This table lists elastic constant C12 and volume per atom for 9 crystals of space group R-3m that contain fluorine, all calculated with SevenNet-0 in SevenNet.

```
crystal,C12 (GPa),volume per atom (Å³)
ScAuF4,133,14.0
ScAgF4,81,13.7
ScCuF4,73,12.5
AgSbF4,64,15.7
K4LiF5,46,17.3
BaReF6,44,15.5
BaPbF6,43,16.7
CsNaF2,24,20.2
KIF2,22,24.3
```

Volume per atom and elastic constant C12 mostly pull in opposite directions in this table. One exception is ScAuF4 against ScCuF4: ScAuF4 has the larger volume per atom (14.0 Å³ versus 12.5 Å³), but its elastic constant C12 is higher, 133 GPa versus 73 GPa.